Here we turn to 10 point defects in crystals that contain lanthanum. Their density of states near the Fermi level and distance to the site's neighbours, as listed in the table, come from calculations with PBE performed in VASP 6.6.1.

| crystal | crystal structure | defect | DOS within 0.4 eV of the Fermi level (states/eV per atom) | mean distance to neighbours (Å) |
|---|---|---|---|---|
| LaB12 | Fm-3m | 8.33% N | 0.113 | 1.736 |
| LaFe4P12 | Im-3 | 25% Al | 0.161 | 2.472 |
| LaSi2 | I4_1/amd | Ge-doped, cell of 30 atoms | 0.496 | 2.492 |
| La2H5 | I4_1/amd | 5% F | 0.183 | 2.654 |
| LaLuPt2Bi2 | R3m | 12.5% Pb | 0.196 | 2.889 |
| LaNi5 | P6/mmm | 25% Y | 1.113 | 3.057 |
| LaRu3B2 | P6/mmm | 25% Y | 0.719 | 3.168 |
| LaTe3 | – | Se-doped, sheet, cell of 32 atoms | 0.256 | 3.201 |
| La3Si2 | P4/mbm | Sr-doped, cell of 30 atoms | 0.979 | 3.277 |
| LaIn3 | Cu3Au type | 16.7% Sb | 0.572 | 3.399 |

No crystal in the table exceeds LaIn3 with 16.7% Sb in distance to the site's neighbours (3.399 Å), and none falls below LaB12 with 8.33% N (1.736 Å). Crystals with a larger distance to the site's neighbours tend to have a higher density of states near the Fermi level as well.

The tendency is not without exceptions. Thus LaIn3 with 16.7% Sb has a larger distance to the site's neighbours than LaNi5 with 25% Y (3.399 Å against 3.057 Å), yet its density of states near the Fermi level is lower: 0.572 states/eV per atom compared with 1.113 states/eV per atom. Between LaRu3B2 with 25% Y and Se-doped LaTe3, the distance to the site's neighbours hardly differs (3.168 Å compared with 3.201 Å), while the density of states near the Fermi level differs markedly (0.719 states/eV per atom compared with 0.256 states/eV per atom).